**Computed values: minimum direct gap, effective electron mass and volume per atom of crystals that contain arsenic**

The table below lists the minimum direct gap, effective electron mass and volume per atom of 10 crystals that contain arsenic, all calculated with LDA in CP2K 2026.2.

```
crystal      structure  minimum direct gap (eV)  electron mass (mₑ)  volume per atom (Å³)
AsTeI             P3m1                     1.08                0.57                  30.5
As2Se3            C2/m                     0.49                0.19                  22.2
Zn2SiGeAs4          Pc                     0.74                0.25                  21.3
Al4GaAsP4          R3m                     1.78                0.32                  20.4
AlGa4As5           I-4                     0.76                0.04                  22.2
PbSbAsO6         P-31c                     2.17                0.36                  13.3
Al4As3P           Pmm2                     1.40                0.36                  21.7
Al2GaIn2As5       Imm2                     0.55                0.04                  24.2
YAsO4         I4_1/amd                     3.99                0.48                  12.6
AlGa2InAs4          Pm                     0.48                0.04                  23.5
```

As a general pattern, the minimum direct gap tends to be smaller where the volume per atom is larger. Some crystals may not follow it. Not every pair follows it. Compare AsTeI and As2Se3: the volume per atom of AsTeI is 30.5 Å³, that of As2Se3 is 22.2 Å³, but for the minimum direct gap we find 1.08 eV for AsTeI and 0.49 eV for As2Se3, so the minimum direct gap of AsTeI is larger. Among these crystals, AsTeI has the largest volume per atom (30.5 Å³). The smallest value, 12.6 Å³, is found for YAsO4.

One caution: a calculation like this cannot show that all of these crystals can be made, and some of them exist only on paper.